Calculated distance to the site's neighbours and change in volume per atom for vanadium-doped crystals

The table lists distance to the site's neighbours and change in volume per atom for 19 vanadium-doped crystals. All values were calculated at the PBE level with Quantum ESPRESSO.

| crystal | crystal structure | defect | mean distance to neighbours (Å) | change in volume (%) |
|---|---|---|---|---|
| MgTiO3 | R-3 | V-doped, cell of 40 atoms | 1.8530 | -0.36 |
| ZrHfTi2N4 | I-4m2 | V-doped, cell of 32 atoms | 2.2002 | -0.23 |
| CrC | rock salt | V-doped, cell of 32 atoms | 2.0682 | 0.21 |
| Ti2GeC | P6_3/mmc | V-doped, cell of 32 atoms | 2.0628 | -0.89 |
| TiTaSi2C4 | P3m1 | V-doped, cell of 32 atoms | 1.9471 | -0.98 |
| TiSiO4 | Pnc2 | V-doped, cell of 24 atoms | 1.9417 | -0.62 |
| Al4W | I4/m | V-doped, cell of 25 atoms | 2.7758 | -0.18 |
| Zr2HfSiO8 | Cmmm | V-doped, cell of 48 atoms | 2.0000 | -1.39 |
| SrZrO3 | cubic perovskite | V-doped, cell of 40 atoms | 1.9814 | -2.41 |
| ScN | rock salt | V-doped, cell of 32 atoms | 2.1627 | -1.89 |
| Cu2ZnSnS4 | I-4 | V-doped, cell of 32 atoms | 2.2754 | -1.99 |
| SrHfO3 | I4/mcm | V-doped, cell of 40 atoms | 1.9873 | -1.95 |
| ZrTi3O8 | C222 | V-doped, cell of 36 atoms | 2.0142 | 0.20 |
| TiCoNiSi3 | R3m | V-doped, −1% biaxial strain in the (0001) plane, cell of 24 atoms | 2.5720 | -0.79 |
| WSiC2 | R3m | V-doped, cell of 28 atoms | 2.0011 | -0.73 |
| HfTiH4 | R-3m | V-doped, cell of 24 atoms | 1.9035 | -1.50 |
| NbSi2BiO8 | I-4m2 | V-doped, cell of 36 atoms | 1.7463 | 1.99 |
| MoSi2 | Fmmm | V-doped, +0.75% biaxial strain in the (110) plane, cell of 27 atoms | 2.6070 | -0.31 |
| Ba2FeMoO6 | Fm-3m | V-doped, cell of 40 atoms | 1.9453 | -1.20 |

The table shows no clear link between distance to the site's neighbours and change in volume per atom. The largest distance to the site's neighbours in the table belongs to V-doped Al4W, at 2.7758 Å. The smallest belongs to V-doped NbSi2BiO8, at 1.7463 Å.